**Results for crystals of three elements: band gaps**

We calculated the band gaps of 7 crystals of three elements with mTASK, using VASP, and collect the results here. Before these calculations, all structures had been relaxed with r2SCAN. Note that the mean atomic mass comes from the formula alone, not from the calculations.

```
crystal            mean atomic mass (u)  band gap (eV)
TeSeO4 (Ima2)                     45.09            4.1
Lu2Si2O7 (C2/m)                   47.10            8.0
BaSrO4 (Cmmm)                     48.16            4.9
NaTaO2 (P6_3/mmc)                 58.98            2.4
Ba3In2O6 (I4/mmm)                 67.06            2.1
Cu3AsSe4 (P-43m)                  72.68            0.0
TaVNi4 (Pmmn)                     77.78            0.0
```

The band gap and the mean atomic mass tend to move in opposite directions, so a larger band gap usually comes with a lower mean atomic mass. One exception is Lu2Si2O7, with a band gap of 8.0 eV and a mean atomic mass of 47.10 u, compared with TeSeO4, with a band gap of 4.1 eV and a mean atomic mass of 45.09 u. Its band gap is larger, but its mean atomic mass is higher.